Below are calculated densities of states near the Fermi level for 16 crystals of three elements. The values come from LDA calculations run in GPAW 26.7.0. Before these calculations, all structures were relaxed with r2SCAN. The mean atomic mass follows directly from the composition and is not a calculated quantity.

```
crystal	mean atomic mass (u)	DOS within 0.2 eV of the Fermi level (states/eV per atom)
ZrHfC2 (P-6m2)	73.43	0.097
W2Si3Ge (Amm2)	87.43	0.117
Hf2TeN2 (P-3m1)	102.52	0.122
Sc3ZrN4 (Pm-3m)	35.27	0.146
CdSiB4 (Pmmm)	30.62	0.218
AlCu2Pt (R3m)	87.29	0.244
NaHgF2 (R-3m)	65.39	0.254
MgZnAg6 (P4/mmm)	92.11	0.273
CoPt3Si4 (Pm)	94.56	0.276
Ga3SbAs4 (P3m1)	78.83	0.313
LaWO4 (Cmmm)	64.46	0.393
HfTiN (Cmmm)	80.12	0.465
Lu2Pd2Pb (P4/mbm)	154.00	0.536
LaRh2As2 (P4/nmm)	98.91	0.689
Ti2CuSb3 (P-4m2)	87.43	0.788
TiAlNi4 (F-43m)	51.60	0.875
```

TiAlNi4 has the highest density of states near the Fermi level in the table (0.875 states/eV per atom), and ZrHfC2 has the lowest density of states near the Fermi level (0.097 states/eV per atom). In this set, knowing the mean atomic mass gives no useful indication of the density of states near the Fermi level. Of the entries, 3 contain titanium. Their mean density of states near the Fermi level is 0.709 states/eV per atom, compared with 0.283 states/eV per atom for the remainder. AlCu2Pt and Ti2CuSb3 have nearly the same mean atomic mass (87.29 u and 87.43 u) but clearly different densities of states near the Fermi level (0.244 states/eV per atom and 0.788 states/eV per atom).